For 9 crystals of space group Immm, the table gives formation energy, effective hole mass and density as calculated with r2SCAN in the unnamed code.

| crystal | formation energy (eV/atom) | hole mass (mₑ) | density (g/cm³) |
|---|---|---|---|
| Li9BiSb2 | -0.70 | 0.276 | 4.0 |
| Ba2SrS3 | -2.44 | 0.613 | 4.1 |
| Li2Ag2SO | -0.93 | 0.875 | 4.5 |
| Li9Bi2Sb | -0.66 | 0.256 | 4.5 |
| YSc2N3 | -2.06 | 0.367 | 4.9 |
| HfTi3O8 | -3.41 | 2.293 | 5.7 |
| SiGeSn2O8 | -2.01 | 1.375 | 6.3 |
| ZrHf2Si4SnO16 | -2.89 | 1.634 | 6.4 |
| SrCd2O3 | -1.76 | 1.093 | 6.7 |

As a rule, where the density is higher, the effective hole mass is larger too. Against this tendency, SrCd2O3 has a higher density than HfTi3O8 (6.7 g/cm³ against 5.7 g/cm³) and yet a smaller effective hole mass (1.093 mₑ against 2.293 mₑ). The density ranges from 4.0 g/cm³ for Li9BiSb2 to 6.7 g/cm³ for SrCd2O3. The mean density is 5.9 g/cm³ among the 5 crystals that contain oxygen and 4.4 g/cm³ among the rest.